For 15 crystals of three elements, the mean nearest-neighbour distance, elastic constant C13 and maximum zone-centre phonon frequency without LO shift were calculated with PET-OMAD-S using UPET, and the results are collected in the table below.

| crystal | structure | mean nearest-neighbour distance (Å) | C13 (GPa) | max. phonon at Γ, no LO shift (cm⁻¹) |
|---|---|---|---|---|
| LaPO4 | I4_1/amd | 1.70 | 64.8 | 988.12 |
| InCuO2 | P6_3/mmc | 1.91 | 101.7 | 705.66 |
| InCuO2 | R-3m | 1.91 | 101.5 | 651.03 |
| YInN2 | P4/nmm | 2.27 | 110.4 | 589.51 |
| RuWN2 | R-3m | 2.14 | 237.0 | 487.73 |
| Al3Cu3Ir2 | P3m1 | 2.47 | 138.0 | 397.06 |
| Mg4CdS5 | R3m | 2.45 | 41.2 | 396.76 |
| Al7SbAs6 | R3m | 2.47 | 34.1 | 375.01 |
| CaMgSi | P4/nmm | 2.84 | 28.4 | 309.99 |
| SrSi2Sn2 | P-3m1 | 2.80 | 24.2 | 262.33 |
| HfPdGe | P4/nmm | 2.61 | 96.2 | 230.99 |
| Ge5Te4Se | R3m | 2.69 | 2.9 | 213.39 |
| Mg2Sn2As3 | R3m | 2.72 | 30.8 | 207.25 |
| K5Br2Cl3 | R-3m | 3.16 | 13.9 | 183.89 |
| ZnCd3Te4 | P3m1 | 2.75 | 27.0 | 180.83 |

- At 237.0 GPa, the elastic constant C13 of RuWN2 exceeds that of every other entry, and at 2.9 GPa, the elastic constant C13 of Ge5Te4Se is below all the rest.
- As a rule, though not without exceptions, the crystals with a higher elastic constant C13 are those with a smaller mean nearest-neighbour distance.
- One departure from the trend involves Al3Cu3Ir2 and LaPO4. The elastic constant C13 is 138.0 GPa for Al3Cu3Ir2 and 64.8 GPa for LaPO4, whereas the mean nearest-neighbour distance is 2.47 Å and 1.70 Å respectively, so the mean nearest-neighbour distance of Al3Cu3Ir2 is larger despite its higher elastic constant C13.